Calculated maximum zone-centre phonon frequency without LO shift, minimum optical phonon frequency and mean nearest-neighbour distance for crystals of four elements

Calculations with PET-MAD-S 1.6 in UPET provide the maximum zone-centre phonon frequency without LO shift, minimum optical phonon frequency and mean nearest-neighbour distance of 12 crystals of four elements, which are given in the table below. Of the quantities listed, only the mean atomic mass is obtained from the formula rather than from the calculations.

| crystal | mean atomic mass (u) | max. phonon at Γ, no LO shift (cm⁻¹) | min. optical phonon at Γ (cm⁻¹) | mean nearest-neighbour distance (Å) |
|---|---|---|---|---|
| CaLiAlF6 (P312) | 21 | 577.0 | 134.26 | 1.8831 |
| NaAlMo2O8 (P2) | 31 | 898.0 | 86.73 | 1.8446 |
| Al4Sb2AsP (Pmm2) | 57 | 382.5 | 64.54 | 2.4963 |
| In4As2PN (P-42m) | 82 | 424.0 | 62.27 | 2.3758 |
| LuNb4AgO12 (P-1) | 47 | 953.9 | 38.69 | 1.8756 |
| Sn2Pb2SeS3 (R3m) | 103 | 240.7 | -26.10 | 2.9595 |
| Cd3PbSeS3 (P3m1) | 90 | 290.8 | -32.07 | 2.5980 |
| Na4VSbAs4 (I222) | 56 | 340.1 | -38.45 | 2.6355 |
| K2CuBiBr6 (Fm-3m) | 83 | 190.0 | -41.09 | 2.8895 |
| BaCdCl2F2 (R-3m) | 60 | 255.4 | -61.97 | 2.6601 |
| ReWMoS9 (P3m1) | 63 | 503.6 | -63.61 | 2.1622 |
| Hf2TaVSi4 (Pmmm) | 88 | 380.2 | -104.25 | 2.5681 |

The maximum zone-centre phonon frequency without LO shift is highest for LuNb4AgO12, at 953.9 cm⁻¹, and lowest for K2CuBiBr6, at 190.0 cm⁻¹. On the whole, the crystals with the higher maximum zone-centre phonon frequency without LO shift are those with the smaller mean nearest-neighbour distance. Not every pair follows this pattern. For LuNb4AgO12 the maximum zone-centre phonon frequency without LO shift is 953.9 cm⁻¹ and for NaAlMo2O8 it is 898.0 cm⁻¹, so LuNb4AgO12 has the higher maximum zone-centre phonon frequency without LO shift, yet the mean nearest-neighbour distance of LuNb4AgO12, 1.8756 Å, is larger than the 1.8446 Å of NaAlMo2O8. Averaged over the 3 crystals that contain aluminium, the maximum zone-centre phonon frequency without LO shift is 619.2 cm⁻¹. For the remaining crystals the mean is 397.6 cm⁻¹.

A negative number in this phonon table stands for an imaginary frequency. It indicates that the crystal is not stable in the structure considered.